## Crystals that contain yttrium: calculated minimum direct gaps

We calculated the minimum direct gaps for 12 crystals that contain yttrium and collected the results in the table below. The method was LDA, and the program was GPAW 26.7.0. As a first step, done beforehand, the crystal structures had been relaxed with PBEsol. The mean atomic mass depended only on the formula, so it was not part of the calculated results.

```
crystal	mean atomic mass (u)	minimum direct gap (eV)
Y3Sc2GaN6 (Cm)	42.5	0.78
Y2Se3 (P-3m1)	82.9	1.44
KYTi2O6 (P4/mmm)	32.0	2.00
Y2ScAl3N6 (P3m1)	32.3	2.43
YAl3N4 (P3m1)	28.2	2.53
YTaO4 (P-4m2)	55.6	2.74
YAl3N4 (Cm)	28.2	3.06
LaYAl2O6 (Imm2)	37.8	4.08
Y2O3 (Pbcn)	45.2	4.25
LaYO3 (P3m1)	55.2	4.30
LiYO2 (I4_1/amd)	32.0	4.37
LaYO3 (Pnma)	55.2	4.41
```

The largest minimum direct gap in the table belonged to LaYO3 (Pnma), with 4.41 eV, and the smallest to Y3Sc2GaN6, with 0.78 eV. We looked for a trend between the minimum direct gap and the mean atomic mass and did not find one in this table. A close look at LaYO3 (P3m1) and LiYO2 was useful. Their minimum direct gap was almost equal, 4.30 eV and 4.37 eV, yet the mean atomic mass was 55.2 u for LaYO3 (P3m1) and 32.0 u for LiYO2.